Crystals of space group P3m1: band gaps

Using Elk 10.4.9 with PBE, we calculated the band gaps for 10 crystals of space group P3m1. The table shows what came out. Unlike the other columns, the mean atomic mass is not calculated here but taken from the formula.

| crystal | band gap (eV) | mean atomic mass (u) |
|---|---|---|
| ScInPN | 0.80 | 51.2 |
| ZnInNiSb | 0.00 | 90.2 |
| SiSnP2 | 0.70 | 52.2 |
| Al6SbAs2P3 | 0.43 | 43.9 |
| CuInS2 | 0.00 | 60.6 |
| Ga3SbAs2 | 0.00 | 80.1 |
| Al2GaP3 | 1.61 | 36.1 |
| In6SbAs2P3 | 0.00 | 87.8 |
| Ga6SbAs2P3 | 0.00 | 65.2 |
| InBN2 | 0.79 | 38.4 |

Crystals with a higher mean atomic mass mostly have a smaller band gap. The tendency does not hold everywhere. Compare ScInPN and Al6SbAs2P3: the mean atomic mass is 51.2 u for ScInPN and 43.9 u for Al6SbAs2P3, while the band gap is 0.80 eV for ScInPN and 0.43 eV for Al6SbAs2P3, so the band gap of ScInPN is larger. Among the crystals that contain antimony, 5 in all, the mean band gap is 0.09 eV, while the remaining crystals average 0.78 eV.

One should expect the band gaps obtained with PBE to fall below the measured values in most cases. It is worth keeping in mind that such calculations cannot tell us whether each of these crystals can be made, and a few exist only on paper.